Substitution energy, change in volume per atom and distance to the site's neighbours computed for cadmium-doped crystals

For 7 cadmium-doped crystals, substitution energy, change in volume per atom and distance to the site's neighbours were calculated with SevenNet-0 using SevenNet. The results are given below.

| crystal | crystal structure | defect | substitution energy (eV) | change in volume (%) | mean distance to neighbours (Å) |
|---|---|---|---|---|---|
| NaCrSe2 | R-3m | Cd-doped, cell of 28 atoms | 1.4 | -0.63 | 2.92 |
| Li3Sb | P6_3/mmc | Cd-doped, cell of 24 atoms | 0.8 | 0.82 | 3.02 |
| Li3Bi | Fm-3m | Cd-doped, cell of 32 atoms | 1.0 | 3.04 | 3.04 |
| InCu3O2 | R-3m | Cd-doped, cell of 24 atoms | 0.3 | -0.05 | 2.34 |
| Al2CuAu | P2_1/m | Cd-doped, cell of 32 atoms | 1.0 | 0.88 | 2.89 |
| InAs | wurtzite | Cd-doped, cell of 36 atoms | 0.0 | -0.22 | 2.67 |
| Al4CuRu | R-3m | Cd-doped, cell of 24 atoms | 0.7 | 1.38 | 2.65 |

In general, where the substitution energy is higher, the distance to the site's neighbours is larger too. Cd-doped NaCrSe2 and Cd-doped Li3Bi deviate from this tendency. Cd-doped NaCrSe2 has the higher substitution energy of the two (1.4 eV against 1.0 eV), yet its distance to the site's neighbours is smaller than that of Cd-doped Li3Bi (2.92 Å against 3.04 Å). Of all entries, Cd-doped Li3Bi has the largest distance to the site's neighbours, 3.04 Å, and Cd-doped InCu3O2 the smallest, 2.34 Å. For the subset of 3 crystals that contain copper, the average distance to the site's neighbours is 2.63 Å. The complementary subset averages 2.91 Å.